### Debye temperature and formation energy of crystals of three elements

11 crystals of three elements. Columns: Debye temperature and formation energy. Values calculated with PET-OMat-S, run in UPET 0.3.1.

| crystal | structure | elastic Debye temperature (K) | formation energy (eV/atom) |
|---|---|---|---|
| Li5BrCl4 | R-3m | 357 | -1.8959 |
| Mg7SeS6 | Imm2 | 339 | -1.3931 |
| Al5B2N7 | R3m | 880 | -1.1336 |
| Na3SbSe4 | I-43m | 96 | -0.7314 |
| Cs4Sb3P3 | Cm | 103 | -0.3990 |
| AlNiCu | Imm2 | 369 | -0.3466 |
| Mn2SiGe | P2_1 | 524 | -0.2792 |
| Mn2FeNi | P4/mmm | 538 | 0.0013 |
| Ta6GaPb | Pm-3 | 197 | 0.1215 |
| MoSi3C4 | P-43m | 726 | 0.1706 |
| InFe2Pb | Imm2 | 240 | 0.2087 |

Of all entries, InFe2Pb has the highest formation energy and Li5BrCl4 the lowest (0.2087 eV/atom and -1.8959 eV/atom). No clear relation between formation energy and Debye temperature in this table.